**Crystals of three elements: Fermi velocity, maximum atomic spin moment and degree of spin polarisation near the Fermi level**

The table below lists the Fermi velocity, maximum atomic spin moment and degree of spin polarisation near the Fermi level of 10 crystals of three elements. All values were calculated with PW91 in GPAW. Before these calculations, the structures were relaxed with a different method, PBEsol.

| crystal | structure | mean Fermi velocity (×10⁵ m/s) | max. spin moment of an atom (μB) | degree of spin polarisation (%) |
|---|---|---|---|---|
| NaTiO2 | R-3m | 1.95 | 0.43 | 58 |
| CoCuAg2 | Heusler | 1.98 | 1.56 | 79 |
| Zn2CrFe | P4/mmm | 2.53 | 2.68 | 31 |
| FeCoPt2 | Heusler | 2.60 | 2.93 | 80 |
| TaFe2W | Heusler | 3.09 | 1.40 | 58 |
| MnFePd | P3m1 | 3.12 | 3.14 | 6 |
| TiTaFe2 | Heusler | 3.52 | 0.63 | 63 |
| MnNi2Sn | Heusler | 4.46 | 3.39 | 29 |
| Zn2FeW | P4/mmm | 4.64 | 2.45 | 2 |
| Al2CoCu | P4/mmm | 5.02 | 0.37 | 4 |

The degree of spin polarisation near the Fermi level ranges from 2 % for Zn2FeW to 80 % for FeCoPt2. The Fermi velocity and the degree of spin polarisation near the Fermi level tend to move in opposite directions here: a higher Fermi velocity usually comes with a lower degree of spin polarisation near the Fermi level. Compare FeCoPt2 with NaTiO2. Although FeCoPt2 has the higher Fermi velocity (2.60 ×10⁵ m/s versus 1.95 ×10⁵ m/s), its degree of spin polarisation near the Fermi level of 80 % is higher than the 58 % of NaTiO2. TiTaFe2 and Zn2CrFe do not follow the tendency either. Although the Fermi velocity of TiTaFe2 is higher (3.52 ×10⁵ m/s versus 2.53 ×10⁵ m/s), TiTaFe2 has a degree of spin polarisation near the Fermi level that is higher than that of Zn2CrFe, 63 % versus 31 %.